Calculated values of effective hole mass, minimum direct gap and effective electron mass across crystals of four elements

Using VASP at the PBEsol level, we calculated the effective hole mass, minimum direct gap and effective electron mass of 16 crystals of four elements. The results are tabulated below. The geometries used here were obtained from an earlier relaxation with PBE. The calculations do not produce the mean atomic mass, which is determined by the formula of each crystal.

| crystal | structure | hole mass (mₑ) | minimum direct gap (eV) | electron mass (mₑ) | mean atomic mass (u) |
|---|---|---|---|---|---|
| Lu2ScInN4 | R3m | 0.4 | 1.64 | 0.37 | 70.72 |
| AlGaInN3 | Cc | 0.4 | 1.51 | 0.17 | 42.26 |
| MgZn5Sn2Te8 | P3m1 | 0.5 | 0.97 | 0.60 | 100.59 |
| AlGaInN3 | P3m1 | 0.5 | 0.75 | 0.13 | 42.26 |
| Al2GaInN4 | Pm | 0.5 | 1.54 | 0.20 | 36.82 |
| ZnCdSn2O4 | Cm | 0.9 | 1.16 | 0.30 | 59.90 |
| Y2ZrCdO6 | P2_1/c | 1.3 | 1.92 | 0.50 | 47.74 |
| YAl2InN4 | Pm | 1.3 | 1.59 | 0.20 | 39.21 |
| BaAl2SnO6 | R3 | 1.3 | 1.73 | 0.30 | 40.60 |
| TaAg2AsO6 | R-3 | 1.8 | 1.35 | 0.50 | 56.76 |
| ScZnInO4 | R3m | 2.0 | 1.69 | 0.25 | 41.31 |
| CsKTeCl6 | F-43m | 2.4 | 2.80 | 0.65 | 56.92 |
| LaAl2BiO6 | R3 | 2.4 | 3.24 | 0.38 | 49.78 |
| Hf2VAlO8 | I-4 | 2.8 | 1.77 | 2.81 | 46.91 |
| MgPbSeS | P3m1 | 3.2 | 1.13 | 0.72 | 85.63 |
| CaZnPt3O8 | R3m | 3.6 | 1.36 | 1.24 | 62.98 |

As a rule, though not in every case, the effective hole mass is larger where the effective electron mass is larger. The tendency does not hold for MgZn5Sn2Te8 and ScZnInO4. The effective electron mass is 0.60 mₑ for MgZn5Sn2Te8 and 0.25 mₑ for ScZnInO4, while the effective hole mass is 0.5 mₑ and 2.0 mₑ respectively, so the effective hole mass of MgZn5Sn2Te8 is smaller. A second departure from the trend is found for Lu2ScInN4 and YAl2InN4. Although the effective electron mass of Lu2ScInN4 is larger (0.37 mₑ compared with 0.20 mₑ), its effective hole mass is smaller, at 0.4 mₑ against 1.3 mₑ for YAl2InN4. The effective electron mass ranges from 0.13 mₑ for AlGaInN3 (P3m1) to 2.81 mₑ for Hf2VAlO8.